Using UPET 0.3.1 at the PET-OMAD-S level, the formation energy and density were computed for 10 crystals of four elements, and the table below reports them. The mean atomic mass is not a calculated result. It follows directly from the chemical formula.

| crystal | structure | mean atomic mass (u) | formation energy (eV/atom) | density (g/cm³) |
|---|---|---|---|---|
| Cs2ScCuCl6 | P-3m1 | 58.70 | -1.840 | 3.627 |
| ZrHfCN | Pm | 73.93 | -1.513 | 10.192 |
| HfTi3C2N2 | Pmm2 | 46.77 | -1.492 | 7.612 |
| ZrNbSiC | R3m | 56.06 | -0.680 | 6.305 |
| ZnCd3SeS3 | R3m | 72.22 | -0.646 | 4.989 |
| Zr4Ag4Si3Ge5 | I4mm | 77.74 | -0.466 | 7.522 |
| AlGa2SbN4 | P3m1 | 43.03 | -0.418 | 5.697 |
| Si2GeSn3N8 | Imm2 | 42.64 | -0.259 | 6.446 |
| AlInSbAs3 | Imm2 | 81.39 | 0.019 | 4.822 |
| AlIn4Sb4As | P4mm | 104.82 | 0.089 | 6.605 |

The density gives little indication of the formation energy here, since the two do not follow each other in any clear way. Of the crystals in the table, ZrHfCN has the highest density, at 10.192 g/cm³, and Cs2ScCuCl6 the lowest density, at 3.627 g/cm³.